# Young's modulus, elastic constant C44 and elastic constant C13 calculated for crystals that contain silicon

The Young's modulus, elastic constant C44 and elastic constant C13 of 14 crystals that contain silicon, calculated at the SevenNet-l3i5 level with SevenNet, are listed in the table. The mean atomic mass is not a calculated result but follows directly from the chemical formula.

```
crystal             Young's modulus (GPa)  C44 (GPa)  mean atomic mass (u)  C13 (GPa)
Si3N4 (P6_3/m)                      294.6         98                    20     105.42
MgCo6Si6 (P6/mmm)                   216.1         63                    42     129.23
FeNi3Si4 (R3)                       114.0         52                    43     191.38
LaTaSiGeO8 (I-4m2)                   86.8          7                    46     105.95
Ni2IrSi6 (I4/mmm)                    70.2         31                    53     163.07
Co3WSi4 (R3)                        174.4         65                    59     148.74
NiIrSi4 (R-3m)                       42.6         14                    61     144.45
LaCo3Si2 (P6/mmm)                   172.9         69                    62     111.28
Si9Sn7 (R3m)                         65.0         22                    68      34.56
Mn2Ni4HgSi (R-3m)                    65.4         23                    72      43.95
Pd4Si3Ge (R3)                        39.2          8                    73     156.19
SiGe3Sn2 (P3m1)                      49.2         16                    81      40.60
SiGe2Sn3 (P3m1)                      44.9         15                    88      43.99
SiSn2Pb (R3m)                        32.9         11                   118      32.31
```

Among the crystals listed, Si3N4 exhibits the highest Young's modulus, at 294.6 GPa, while SiSn2Pb exhibits the lowest, at 32.9 GPa. As a general tendency, crystals whose Young's modulus is higher have a lower mean atomic mass. One counterexample is found in LaCo3Si2, whose Young's modulus is higher than that of Ni2IrSi6 (172.9 GPa against 70.2 GPa) while its mean atomic mass is higher (62 u against 53 u). For the 3 crystals that contain cobalt, the Young's modulus averages 187.8 GPa, against 82.3 GPa for all other entries.